# Computed electron affinity, minimum direct gap and ionisation energy for films that contain nitrogen

Listed below are the electron affinity, minimum direct gap and ionisation energy of 11 films that contain nitrogen, as calculated with LDA using CP2K. The crystal structures were relaxed beforehand with PBE.

| crystal | crystal structure | film | electron affinity (eV) | minimum direct gap (eV) | ionisation energy (eV) |
|---|---|---|---|---|---|
| Si3N4(0001) | P6_3/m | 5.9 Å | 4.143 | 2.501 | 6.59 |
| Ge2N2O(010) | Cmc2_1 | 5.8 Å | 5.188 | 1.472 | 6.65 |
| BN(110) | zinc blende | 5.1 Å | 4.422 | 3.150 | 6.85 |
| YN(110) | rock salt | 6.9 Å | 2.256 | 0.979 | 3.22 |
| InN(110) | zinc blende | 5.3 Å | 4.968 | 0.794 | 5.50 |
| Ge3N4(0001) | P6_3/m | 6.2 Å | 5.495 | 0.961 | 6.46 |
| In5As4N(11-20) | R3m | 8.5 Å | 4.596 | 0.559 | 5.16 |
| YSc2AlN4(11-20) | R3m | 8.0 Å | 2.388 | 1.668 | 3.94 |
| Y3In2N5(11-20) | R-3m | 6.9 Å | 3.502 | 0.483 | 3.98 |
| ScAlN2(11-20) | P3m1 | 8.3 Å | 2.405 | 2.205 | 4.54 |
| Si15As2N18(0001) | – | 7 Å, As at the surface | 4.310 | 1.214 | 5.52 |

In general, a higher ionisation energy is accompanied by a larger electron affinity. One deviation from the trend is found when Si3N4(0001) is compared with InN(110): with a higher ionisation energy (6.59 eV against 5.50 eV), Si3N4(0001) nevertheless has an electron affinity that is smaller (4.143 eV against 4.968 eV). The ionisation energy is highest for BN(110) (6.85 eV) and lowest for YN(110) (3.22 eV). When the crystals are divided according to whether they contain yttrium, the mean ionisation energy is 3.71 eV for the 3 that do and 5.91 eV for those that do not.